We begin with a table of 13 crystals that contain oxygen. It shows the volume per atom, density of states near the Fermi level and density of each crystal, calculated in Quantum ESPRESSO 7.5 with PBEsol.

| crystal | volume per atom (Å³) | DOS within 0.2 eV of the Fermi level (states/eV per atom) | density (g/cm³) |
|---|---|---|---|
| NaTi2O4 (Imm2) | 12.0 | 0.17 | 3.61 |
| NaMoO3 (R-3c) | 11.4 | 0.22 | 4.86 |
| NaCaNbBiO6 (F-43m) | 14.1 | 0.17 | 5.44 |
| Zn2AgH3O (P4/mmm) | 11.0 | 0.11 | 5.57 |
| Ca2TiReO6 (Fm-3m) | 11.5 | 0.39 | 5.91 |
| SrCaScIrO6 (F-43m) | 12.4 | 0.54 | 6.18 |
| KBiO3 (cubic perovskite) | 15.1 | 0.39 | 6.52 |
| Ba2CuHgO4 (P4/mmm) | 17.9 | 0.09 | 7.00 |
| InSb3Se2O4 (Amm2) | 16.6 | 0.08 | 7.02 |
| Mg2ZnHgO4 (P4/mmm) | 11.2 | 0.10 | 7.03 |
| CuPb2O3 (Immm) | 14.8 | 0.14 | 9.85 |
| BaTa2PbO6 (P4/mmm) | 13.4 | 0.34 | 9.96 |
| TaO2 (P4_2/mnm) | 11.7 | 0.40 | 10.11 |

Among these crystals, the density of states near the Fermi level is highest for SrCaScIrO6 and lowest for InSb3Se2O4, with values of 0.54 states/eV per atom and 0.08 states/eV per atom respectively. Knowing the density of states near the Fermi level of a crystal in this table does not allow a reliable guess at its volume per atom. Averaged over the 3 crystals that contain calcium, the density of states near the Fermi level comes to 0.37 states/eV per atom, compared with 0.20 states/eV per atom for the others.